A table of band gap and effective electron mass for crystals that contain oxygen

Using CP2K at the PBE level, the band gap and effective electron mass were worked out for 11 crystals that contain oxygen, as the table shows. The structures used here had first been relaxed with PBEsol. The column of mean atomic masses derived from the formulas, not from the calculations.

```
crystal,structure,band gap (eV),electron mass (mₑ),mean atomic mass (u)
HgPtO2,P2_1/c,0.405,1.325,106.9
MgZn2CdO4,P2/m,0.566,0.190,41.4
Ag2SO4,Fddd,1.223,0.476,44.5
LaNbPb2O6,Pmm2,1.867,0.391,74.2
NaSr2IO6,Fm-3m,2.346,0.484,42.1
Ta2Te2O9,Fdd2,2.811,0.917,58.5
La2TaSbO8,Cm,3.025,1.405,59.0
MgAl4CdO8,F-43m,3.640,0.343,26.6
LaYSiGeO7,P1,4.446,0.497,40.0
Li8SiGeO8,Amm2,4.633,0.639,15.8
Si2CO6,C222,5.847,0.550,18.2
```

Crystals with a higher mean atomic mass mostly had a smaller band gap. The tendency did not hold for La2TaSbO8 and MgZn2CdO4. Although La2TaSbO8 had the higher mean atomic mass, 59.0 u against 41.4 u, its band gap was larger (3.025 eV against 0.566 eV). Averaged over the 3 crystals that contain silicon, the band gap came to 4.975 eV. For the others it was 1.985 eV. No crystal in the table exceeded the band gap of Si2CO6, which came to 5.847 eV, and none fell below the 0.405 eV of HgPtO2.